Table of birefringence and refractive index for crystals of three elements

Listed are 15 crystals of three elements with their birefringence and refractive index, as calculated in VASP 6.6.1 with LDA. These calculations used structures relaxed previously with r2SCAN. Mean atomic masses were taken from the formulas and were not a result of the calculations.

| crystal | structure | birefringence, extraordinary less ordinary index | long-wavelength refractive index | mean atomic mass (u) |
|---|---|---|---|---|
| AlCuO2 | R-3m | −0.329 | 2.36 | 30.6 |
| LiLaO2 | P6_3/mmc | −0.273 | 1.89 | 44.5 |
| ZnCO3 | R-3c | −0.248 | 1.86 | 25.1 |
| BaTiO3 | R3m | −0.122 | 2.42 | 46.6 |
| YAuO2 | R-3m | −0.119 | 2.37 | 79.5 |
| Sr2TiO4 | I4/mmm | −0.076 | 2.25 | 41.0 |
| AlIn3O6 | R3 | −0.056 | 2.13 | 46.7 |
| LaAgO2 | P6_3/mmc | −0.046 | 2.20 | 69.7 |
| BaZrO3 | cubic perovskite | 0.000 | 2.22 | 55.3 |
| RbAsF6 | R-3 | 0.012 | 1.43 | 34.3 |
| RbPF6 | R-3 | 0.013 | 1.40 | 28.8 |
| LiTaO3 | R3c | 0.018 | 2.26 | 47.2 |
| LiYS2 | I-42d | 0.053 | 2.11 | 40.0 |
| HfSiO4 | I4_1/amd | 0.054 | 1.99 | 45.1 |
| AlAgS2 | P6_3/mmc | 0.275 | 2.71 | 49.7 |

The birefringence and the mean atomic mass did not follow each other in any clear way here. The highest birefringence was found for AlAgS2, at 0.275. The lowest birefringence was that of AlCuO2, at -0.329. The 11 crystals that contain oxygen had a mean birefringence of -0.109, the others one of 0.088.